# Calculated defect formation energy, maximum shift of a host atom and outward shift of the neighbours of point defects in crystals that contain aluminium

The table below lists 10 point defects in crystals that contain aluminium with their defect formation energy, maximum shift of a host atom and outward shift of the neighbours, all calculated with MACE-MPA-0 in MACE.

\begin{tabular}{lrrrrr}
\hline
crystal & crystal structure & defect & defect formation energy (eV) & max. shift of a host atom (Å) & mean outward shift of neighbours (Å) \\
\hline
GaAlP2 & R3m & Al-on-Ga antisite, cell of 28 atoms & -0.41 & 0.01 & 0.00 \\
TiAl2 & Pmmn & Al-on-Ti antisite, cell of 24 atoms & -0.34 & 0.06 & 0.01 \\
Al2In4Sb5P & P3m1 & Al-on-In antisite (site 1 of 4), cell of 36 atoms & -0.28 & 0.15 & -0.14 \\
Al3CoCu2 & P4/mmm & Co-on-Al antisite (next to 6 Al and 8 Cu), cell of 24 atoms & 0.14 & 0.08 & 0.00 \\
Al & P6\_3/mmc & Al vacancy (site 2 of 2), cell of 47 atoms & 0.66 & 0.04 & -0.04 \\
AlP & NiAs type & P-on-Al antisite, cell of 72 atoms & 1.03 & 0.06 & -0.06 \\
AlGa5As6 & P3m1 & Ga vacancy (site 2 of 5), cell of 35 atoms & 2.44 & 0.30 & -0.24 \\
GaAlAs2 & R3m & As vacancy (next to 3 Al and 1 Ga), cell of 63 atoms & 3.12 & 0.54 & -0.41 \\
Al2AsP & P3m1 & As vacancy, cell of 35 atoms & 3.22 & 0.59 & -0.08 \\
AlN & wurtzite & Al vacancy, +1\% biaxial strain in the (0001) plane, cell of 35 atoms & 8.35 & 0.34 & 0.24 \\
\hline
\end{tabular}

The maximum shift of a host atom ranges from 0.01 Å for the Al-on-Ga antisite in GaAlP2 up to 0.59 Å for the As vacancy in Al2AsP. There is a tendency for the defect formation energy to be higher where the maximum shift of a host atom is larger. Compare the Al-on-In antisite in Al2In4Sb5P with the P-on-Al antisite in AlP: at 0.15 Å against 0.06 Å, the maximum shift of a host atom of the Al-on-In antisite in Al2In4Sb5P is larger, while its defect formation energy of -0.28 eV is lower than the 1.03 eV of the P-on-Al antisite in AlP. Of these crystals, 3 contain arsenic. Their mean maximum shift of a host atom is 0.48 Å, while the others have a mean of 0.11 Å.